The effective electron mass and band gap given here for 8 crystals that contain aluminium are calculated values, obtained with WC in SIESTA 5.4.2. The geometries were taken from an earlier relaxation with r2SCAN. The mean atomic mass is not a result of the calculations but follows from the chemical formula.

\begin{tabular}{lrrr}
\hline
crystal & electron mass (mₑ) & mean atomic mass (u) & band gap (eV) \\
\hline
SrTiAl2O6 (P4/mmm) & 0.868 & 29 & 0.4 \\
AlIn3Cu4O8 (P2/m) & 0.469 & 47 & 0.5 \\
AlInO3 (R3c) & 0.286 & 38 & 2.4 \\
Y2AlGa3N6 (Cm) & 0.285 & 42 & 1.7 \\
Al2Ga2InN5 (R3m) & 0.187 & 38 & 1.1 \\
Al4Cu4Se7S (Imm2) & 0.142 & 59 & 0.9 \\
Al2GaIn2P5 (R3m) & 0.133 & 51 & 1.1 \\
AlGaInAs3 (Imm2) & 0.039 & 73 & 0.5 \\
\hline
\end{tabular}

The effective electron mass and the band gap vary largely independently of each other in the table. With 2.4 eV, the band gap of AlInO3 is the largest in the table. That of SrTiAl2O6, 0.4 eV, is the smallest.

The band gaps given by WC tend to be smaller than measured ones.